Below are the effective electron mass and density for 6 crystals of space group Cmcm, calculated with LDA as implemented in VASP 6.6.1.

| crystal | electron mass (mₑ) | density (g/cm³) |
|---|---|---|
| InAsO4 | 0.3 | 5.527 |
| BiSbO4 | 0.9 | 8.149 |
| BaSr2O3 | 0.7 | 5.828 |
| CaHf2O5 | 2.0 | 7.119 |
| Li4SiO4 | 0.6 | 2.551 |
| LiAgS | 0.3 | 4.761 |

Crystals with a larger effective electron mass tend to have a higher density as well, though the trend is not strict. This does not hold for Li4SiO4 and InAsO4: the effective electron mass of Li4SiO4 is larger (0.6 mₑ compared with 0.3 mₑ), but its density is lower, 2.551 g/cm³ against 5.527 g/cm³.